Here we report calculated change in volume per atom, distance to the site's neighbours and density of states near the Fermi level for 14 point defects in crystals that contain germanium. All values come from PBE calculations run in VASP 6.6.1.

| crystal | crystal structure | defect | change in volume (%) | mean distance to neighbours (Å) | DOS within 0.4 eV of the Fermi level (states/eV per atom) |
|---|---|---|---|---|---|
| Pt3SiGe | Cmcm | Sn-doped, cell of 30 atoms | 1.283 | 2.7096 | 0.33 |
| SiGe2Sn | R3m | 14.3% B | -3.290 | 2.1898 | 0.12 |
| Ti4Si7Ge | C2 | 14.3% Al | 2.089 | 2.8775 | 0.45 |
| TiTaSiGe | Pmm2 | 12.5% Al | -0.029 | 2.8356 | 0.51 |
| Ni8Si3Ge | Pm | 6.25% Au | 3.216 | 2.6792 | 0.44 |
| Si3Ge | R-3 | As-doped, cell of 32 atoms | 0.134 | 2.4962 | 0.19 |
| BaAlGe | P-6m2 | Sn-doped, +2.25% biaxial strain in the (0001) plane, cell of 24 atoms | 0.163 | 2.7449 | 0.54 |
| Pd4Si3Ge | R3 | Sn-doped, cell of 32 atoms | 1.508 | 2.9210 | 0.38 |
| SnGeSiC | P3m1 | 25% N | 0.885 | 1.8339 | 0.17 |
| Ge7C | P-43m | Si-doped, cell of 32 atoms | 3.014 | 2.4905 | 0.08 |
| Si3GeC2 | I-4m2 | Bi-doped, cell of 30 atoms | 5.310 | 2.4592 | 0.24 |
| Si2GeSn | P3m1 | Bi-doped, cell of 32 atoms | 1.025 | 2.7643 | 0.13 |
| Si2GeC | R3m | Sb-doped, cell of 32 atoms | 4.799 | 2.3230 | 0.17 |
| Si7Ge | R3 | Ga-doped, cell of 32 atoms | -0.165 | 2.4449 | 0.13 |

At the top end of the change in volume per atom values sits Bi-doped Si3GeC2 with 5.310 %. At the bottom end is SiGe2Sn with 14.3% B with -3.290 %. Comparing the density of states near the Fermi level with the change in volume per atom, no clear trend emerges across these crystals.